**Point defects in crystals that contain boron: calculated defect formation energy, maximum shift of a host atom, outward shift of the neighbours and gap between filled and empty levels**

The table below lists the defect formation energy, maximum shift of a host atom, outward shift of the neighbours and gap between filled and empty levels of 12 point defects in crystals that contain boron. All values were calculated with r2SCAN in VASP.

\begin{tabular}{lrrrrrr}
\hline
crystal & crystal structure & defect & defect formation energy (eV) & max. shift of a host atom (Å) & mean outward shift of neighbours (Å) & gap between filled and empty levels (eV) \\
\hline
BP & wurtzite & P-on-B antisite, cell of 36 atoms & 5.1 & 0.2 & 0.200 & 0.000 \\
Na3BN2 & P2\_1/c & B vacancy, cell of 23 atoms & 5.1 & 1.7 & -0.774 & 0.173 \\
AlBN2 & P3m1 & B vacancy, cell of 35 atoms & 6.3 & 0.4 & 0.041 & 0.493 \\
BAs & zinc blende & B-on-As antisite, cell of 32 atoms & 3.0 & 0.2 & -0.242 & 0.000 \\
B & R-3m & B vacancy (7-fold site), cell of 47 atoms & 3.3 & 0.2 & 0.040 & 0.000 \\
InBSbP & R3m & B vacancy, cell of 27 atoms & 1.0 & 0.5 & -0.473 & 0.000 \\
Al4BAs5 & R3m & As vacancy (site 3 of 5), cell of 29 atoms & 4.1 & 0.5 & -0.314 & 0.000 \\
GaPbBO4 & Pnma & B vacancy, cell of 27 atoms & 10.6 & 0.5 & 0.262 & 0.438 \\
CaB6 & Pm-3m & B vacancy, cell of 55 atoms & 4.7 & 0.1 & 0.017 & 0.000 \\
B6AsP5 & Cm & P vacancy (site 4 of 5), cell of 35 atoms & 5.9 & 0.2 & 0.141 & 0.000 \\
GaBP2 & R3m & B vacancy, cell of 27 atoms & 1.6 & 1.8 & -0.321 & 0.000 \\
B6PN5 & R3 & B vacancy (site 4 of 4), cell of 47 atoms & 5.0 & 0.3 & 0.294 & 0.073 \\
\hline
\end{tabular}

Broadly speaking, the gap between filled and empty levels increases with the defect formation energy in this set, so that a higher defect formation energy generally means a larger gap between filled and empty levels. The tendency does not hold for every pair. Compare the P vacancy in B6AsP5 and the B vacancy in B6PN5: the P vacancy in B6AsP5 has the higher defect formation energy (5.9 eV against 5.0 eV), while its gap between filled and empty levels is smaller (0.000 eV against 0.073 eV). The defect formation energy ranges from 1.0 eV for the B vacancy in InBSbP to 10.6 eV for the B vacancy in GaPbBO4. In what follows, the defects carry no charge. Their energies assume that atoms are exchanged with the pure elements.